A table of germanium vacancies in crystals that contain germanium with their maximum shift of a host atom and outward shift of the neighbours

Using GPAW with PBE, the maximum shift of a host atom and outward shift of the neighbours were calculated for each of 15 germanium vacancies in crystals that contain germanium, and the table records the results.

<table>
<tr><th>crystal</th><th>crystal structure</th><th>defect</th><th>max. shift of a host atom (Å)</th><th>mean outward shift of neighbours (Å)</th></tr>
<tr><td>Si7Ge3</td><td>Cm</td><td>Ge vacancy (site 2 of 3), cell of 29 atoms</td><td>0.46</td><td>−0.34</td></tr>
<tr><td>Si3Ge</td><td>P3m1</td><td>Ge vacancy (next to 1 Ge and 3 Si), cell of 35 atoms</td><td>0.55</td><td>−0.44</td></tr>
<tr><td>GeI2</td><td>–</td><td>Ge vacancy, sheet, cell of 35 atoms</td><td>0.11</td><td>0.06</td></tr>
<tr><td>GeO2</td><td>P3_121</td><td>Ge vacancy, cell of 26 atoms</td><td>0.63</td><td>−0.25</td></tr>
<tr><td>Si3Ge2</td><td>Cm</td><td>Ge vacancy (next to 4 Si), cell of 29 atoms</td><td>0.26</td><td>−0.22</td></tr>
<tr><td>Si5Ge3</td><td>Pm</td><td>Ge vacancy (site 1 of 3), cell of 31 atoms</td><td>0.35</td><td>−0.27</td></tr>
<tr><td>Si7Ge</td><td>P-43m</td><td>Ge vacancy, cell of 31 atoms</td><td>0.13</td><td>−0.13</td></tr>
<tr><td>Si3Ge4Sn</td><td>Pm</td><td>Ge vacancy (next to 2 Ge and 2 Sn), cell of 31 atoms</td><td>0.56</td><td>−0.39</td></tr>
<tr><td>Ge2TeS</td><td>Cm</td><td>Ge vacancy (6-fold site), cell of 35 atoms</td><td>0.41</td><td>0.11</td></tr>
<tr><td>SiGe9</td><td>R3m</td><td>Ge vacancy (site 4 of 9), cell of 29 atoms</td><td>0.34</td><td>−0.31</td></tr>
<tr><td>SiGe4</td><td>C2/m</td><td>Ge vacancy (site 4 of 4), cell of 29 atoms</td><td>0.45</td><td>−0.32</td></tr>
<tr><td>SiGe11</td><td>Cm</td><td>Ge vacancy (site 7 of 11), cell of 23 atoms</td><td>0.35</td><td>−0.17</td></tr>
<tr><td>Si4Ge5Sn</td><td>Cm</td><td>Ge vacancy (site 5 of 5), cell of 29 atoms</td><td>1.98</td><td>−0.49</td></tr>
<tr><td>Si8Ge3Sn</td><td>P3m1</td><td>Ge vacancy (site 2 of 3), cell of 35 atoms</td><td>0.70</td><td>−0.35</td></tr>
<tr><td>Si4GeC3</td><td>P-43m</td><td>Ge vacancy, cell of 31 atoms</td><td>0.12</td><td>−0.12</td></tr>
</table>

On the whole, the outward shift of the neighbours was smaller where the maximum shift of a host atom was larger. Comparing the Ge vacancy in Ge2TeS with the Ge vacancy in Si3Ge2 gave a counterexample. The maximum shift of a host atom of the Ge vacancy in Ge2TeS, 0.41 Å, was larger than that of the Ge vacancy in Si3Ge2, 0.26 Å, whereas its outward shift of the neighbours, 0.11 Å, was larger than the −0.22 Å found for the Ge vacancy in Si3Ge2. Likewise, the Ge vacancy in GeO2 did not follow the pattern. Its maximum shift of a host atom was 0.63 Å, larger than the 0.46 Å of the Ge vacancy in Si7Ge3, while its outward shift of the neighbours was −0.25 Å and thus larger than the −0.34 Å found for the Ge vacancy in Si7Ge3.